The mean nearest-neighbour distance and surface energy given here for 11 films with (110) faces that contain tellurium came from PET-MAD-S 1.6 calculations run in UPET 0.3.1.

| crystal | crystal structure | film | mean nearest-neighbour distance (Å) | surface energy (J/m²) |
|---|---|---|---|---|
| Pb5Te2Se3(110) | C2/m | 8.3 Å | 2.919 | 0.354 |
| PbTe(110) | rock salt | 6.8 Å | 3.180 | 0.522 |
| BaTe(110) | rock salt | 22.6 Å | 3.462 | 0.584 |
| HgTe(110) | zinc blende | 6.9 Å | 2.798 | 0.209 |
| SnTe(110) | rock salt | 13.6 Å | 2.999 | 0.237 |
| HfGeTe4(110) | Cmc2_1 | 11.5 Å | 2.727 | 0.628 |
| La2BiTe(110) | I4_1/amd | 9.2 Å | 3.194 | 0.894 |
| HfSiTe4(110) | Cmc2_1 | 11.4 Å | 2.679 | 0.644 |
| SiTe2(110) | I-42d | 11.1 Å | 2.462 | 0.437 |
| Ga2GeTe(110) | I-42d | 12.6 Å | 2.502 | 0.617 |
| CdTe(110) | zinc blende | 9.2 Å | 2.788 | 0.280 |

- At the two ends of the range of surface energy stood La2BiTe(110) with 0.894 J/m² and HgTe(110) with 0.209 J/m².
- Across these crystals, the mean nearest-neighbour distance and the surface energy varied without any clear relation to each other.
- With almost equal mean nearest-neighbour distances, 3.180 Å for PbTe(110) and 3.194 Å for La2BiTe(110), the two crystals still differed clearly in surface energy: 0.522 J/m² against 0.894 J/m².